We calculated mean nearest-neighbour distance, density, density of states near the Fermi level and formation energy for 14 crystals that contain hafnium. All values come from PBEsol calculations carried out in VASP 6.6.1.

| crystal | structure | mean nearest-neighbour distance (Å) | density (g/cm³) | DOS within 0.2 eV of the Fermi level (states/eV per atom) | formation energy (eV/atom) |
|---|---|---|---|---|---|
| ZrHfNb4 | F-43m | 2.894 | 9.2 | 1.7 | 0.049 |
| HfFeIr6 | Fm-3m | 2.725 | 20.1 | 1.1 | −0.345 |
| ZrHfTa2Si2 | Fmm2 | 2.651 | 11.2 | 0.5 | −0.713 |
| Hf2TiVSi4 | Pmmm | 2.573 | 7.8 | 0.6 | −0.471 |
| HfTiGe | R3m | 2.531 | 8.6 | 0.5 | −0.197 |
| HfSiGe2 | P-4m2 | 2.462 | 6.0 | 0.5 | 0.400 |
| CaHfNi4Si4 | C2/m | 2.377 | 6.7 | 0.6 | −0.748 |
| ZrHfCN | P2/m | 2.279 | 10.2 | 0.3 | −1.530 |
| Hf2CN | R-3m | 2.271 | 13.5 | 0.2 | −1.566 |
| Zr3Hf2N5 | I4/mmm | 2.248 | 10.0 | 0.3 | −1.973 |
| Hf3TiC4 | P4/mmm | 2.224 | 11.2 | 0.1 | −0.964 |
| Hf2NbCN2 | Imm2 | 2.220 | 12.0 | 0.3 | −1.500 |
| Hf2Mo3C5 | R-3m | 2.197 | 10.8 | 0.4 | −0.409 |
| HfTi3C4 | Pmmm | 2.151 | 7.0 | 0.3 | −0.104 |

The mean nearest-neighbour distance ranges from 2.151 Å for HfTi3C4 to 2.894 Å for ZrHfNb4. Crystals with a larger mean nearest-neighbour distance tend to have a higher density of states near the Fermi level as well, though not in every case. A departure from this pattern is seen for Hf2CN and Hf2Mo3C5. Their mean nearest-neighbour distances are 2.271 Å and 2.197 Å, so Hf2CN has the larger mean nearest-neighbour distance, but the densities of states near the Fermi level are 0.2 states/eV per atom and 0.4 states/eV per atom, so the density of states near the Fermi level of Hf2CN is lower. Here, too, the tendency does not hold. For Hf3TiC4, the mean nearest-neighbour distance is larger than for HfTi3C4 (2.224 Å and 2.151 Å), whereas the density of states near the Fermi level is lower (0.1 states/eV per atom and 0.3 states/eV per atom).

These results do not tell us whether all of the crystals can be made. Some of them exist only on paper.